# A table of films with (101) faces with density of states near the Fermi level and work function

Here are 10 films with (101) faces. We calculated their density of states near the Fermi level and work function with PBE, using GPAW 26.7.0. One thing to know: the crystal structures came from an earlier relaxation with PBEsol.

```
crystal      crystal structure                    film  DOS within 0.2 eV of the Fermi level (states/eV per atom)  work function (eV)
AlCu(101)               P4/mmm                  10.7 Å                                                      0.235               4.420
Hg(101)                 I4/mmm                  12.5 Å                                                      0.246               4.369
WSi2(101)               I4/mmm                  14.8 Å                                                      0.368               5.017
ZnIn2(101)              I4/mcm                   8.4 Å                                                      0.419               3.984
ZrHfN2(101)           I4_1/amd                   8.1 Å                                                      0.490               2.541
TiH2(101)               I4/mmm                  12.6 Å                                                      0.497               4.111
TaP4(101)               P4/mmm                   8.1 Å                                                      0.556               4.609
RhPb2(101)              I4/mcm                   6.6 Å                                                      0.568               3.947
CuO(101)              P4_2/mmc                  10.1 Å                                                      0.580               4.968
CoSn2(101)                   –  8 Å, Sn at the surface                                                      0.684               4.271
```

The density of states near the Fermi level runs from 0.235 states/eV per atom for AlCu(101) up to 0.684 states/eV per atom for CoSn2(101). Compare the work function with the density of states near the Fermi level. There's no clear pattern in this table. WSi2(101) and CuO(101) have nearly equal work functions, 5.017 eV and 4.968 eV. Their densities of states near the Fermi level differ clearly, 0.368 states/eV per atom and 0.580 states/eV per atom.